Calculated density, band gap and volume per atom of crystals of space group I-4m2

The table lists the density, band gap and volume per atom of 9 crystals of space group I-4m2, calculated with PBE+D4 in CP2K. The values of mean atomic mass derive from the composition, not from the calculations.

| crystal | density (g/cm³) | mean atomic mass (u) | band gap (eV) | volume per atom (Å³) |
|---|---|---|---|---|
| Al3Ga2P5 | 3.09 | 38 | 1.59 | 20.2 |
| MgZn2Se3 | 4.50 | 65 | 1.59 | 24.1 |
| Al3Ga2As5 | 4.33 | 60 | 1.16 | 22.8 |
| Zn4CdTe5 | 5.63 | 101 | 1.12 | 29.9 |
| Al3Ga2Sb5 | 4.75 | 83 | 0.67 | 29.0 |
| In3AsP2 | 4.98 | 80 | 0.19 | 26.7 |
| In5SbAs4 | 5.51 | 100 | 0.00 | 30.0 |
| GaIn2As2N | 5.81 | 77 | 0.00 | 22.1 |
| GaIn2As2P | 5.16 | 80 | 0.00 | 25.8 |

Along Al3Ga2P5 1.59 eV, Al3Ga2As5 1.16 eV, Al3Ga2Sb5 0.67 eV, the band gap declines consistently as the varying element descends its group. The table shows density and band gap moving in opposite directions: where the density is higher, the band gap is mostly smaller. The tendency does not hold for Zn4CdTe5 compared with In3AsP2. Although the density of Zn4CdTe5 is higher, 5.63 g/cm³ as opposed to 4.98 g/cm³, its band gap of 1.12 eV is larger than the 0.19 eV of In3AsP2.

With PBE+D4, calculated band gaps tend to fall below those obtained by measurement.